**Surface energy and work function of films that contain gold**

Calculated surface energy and work function of 7 films that contain gold. Method PBEsol, program Quantum ESPRESSO 7.5.

| crystal | crystal structure | film | surface energy (J/m²) | work function (eV) |
|---|---|---|---|---|
| MnAu2(110) | I4/mmm | 4.7 Å | 1.2 | 4.8 |
| CoAuSiGe(100) | Pmn2_1 | 3.6 Å | 1.2 | 4.7 |
| CuAuSn2(010) | Pnnm | 10.9 Å | 0.8 | 4.5 |
| ScAuSn(110) | half-Heusler | 9.1 Å | 1.5 | 4.1 |
| La2Al6AuPt(010) | Cm | 8.7 Å | 1.4 | 4.0 |
| Ca2Au2Pb(100) | P4/mbm | 4.0 Å | 0.9 | 3.4 |
| Li2Mg3Au(10-10) | P-3m1 | 16.1 Å | 0.9 | 3.2 |

Surface energy is highest for ScAuSn(110) (1.5 J/m²) and lowest for CuAuSn2(010) (0.8 J/m²). Between work function and surface energy there is no clear trend in these data.